Below are 18 crystals of space group Pm that contain sulfur. For each one, the table gives volume per atom and lattice parameter b. The values come from rev-vdW-DF2 calculations in CP2K 2026.2.

```
crystal	volume per atom (Å³)	b (Å)
WSn3Te7S	31.23	4.04
Sn4Te2SeS	31.22	4.39
Nb3WTe7S	26.37	3.54
Ta3WTe7S	26.28	3.54
WMo3Te7S	25.84	3.52
ZnCd4HgS6	24.99	4.12
HfTiSn2Se3S5	23.37	3.66
HfTiSe2S2	22.21	3.58
ReMo3Te4S4	21.77	3.32
Pt4TeSe4S3	21.54	3.70
NbW3Se7S	21.19	3.32
Nb2WMoSe4S4	20.12	3.33
W3MoTeSe3S4	20.06	3.27
W3MoSe4S4	19.43	3.24
Ti2W2SeS7	18.96	3.24
NbW3S8	18.60	3.24
TiWMo2S8	18.34	3.24
ReMoS4	17.79	3.15
```

The lattice parameter b ranges from 3.15 Å for ReMoS4 to 4.39 Å for Sn4Te2SeS. Lattice parameter b and volume per atom tend to go together. Where the lattice parameter b is larger, the volume per atom is usually larger too.

Compare Pt4TeSe4S3 with WMo3Te7S. Pt4TeSe4S3 has the larger lattice parameter b: 3.70 Å against 3.52 Å. Its volume per atom is smaller, though: 21.54 Å³ against 25.84 Å³. For the 3 crystals that contain tin, the mean lattice parameter b comes to 4.03 Å. For all other crystals, it comes to 3.42 Å.